Data on crystals of two elements: band gap and effective hole mass

The band gap and effective hole mass of the 7 crystals of two elements in the following table are calculated values, obtained with SCAN as implemented in GPAW. The crystal structures used here had been relaxed beforehand with PBEsol. The mean atomic mass is fixed by the formula of each crystal and is therefore not a calculated quantity.

```
crystal	structure	band gap (eV)	hole mass (mₑ)	mean atomic mass (u)
BaO	rock salt	2.274	0.986	77
MgS3	P-42_1m	2.228	0.722	30
Ga2O3	R-3c	3.320	1.363	37
Mg3P2	P-3m1	1.589	0.341	27
BaSe	rock salt	2.253	0.483	108
NaS	P6_3/mmc	1.672	1.022	28
Al2O3	R-3c	7.008	1.045	20
```

Of all the crystals in the table, Ga2O3 shows the largest effective hole mass (1.363 mₑ) and Mg3P2 the smallest (0.341 mₑ). The band gap and the effective hole mass tend to rise together: where the band gap is larger, the effective hole mass is mostly larger too. The tendency does not hold for every pair. BaSe has the larger band gap (2.253 eV against 1.672 eV for NaS), yet its effective hole mass of 0.483 mₑ is smaller than that of NaS, at 1.022 mₑ. Taken separately, the 3 crystals that contain oxygen average 1.131 mₑ in effective hole mass, and the rest average 0.642 mₑ.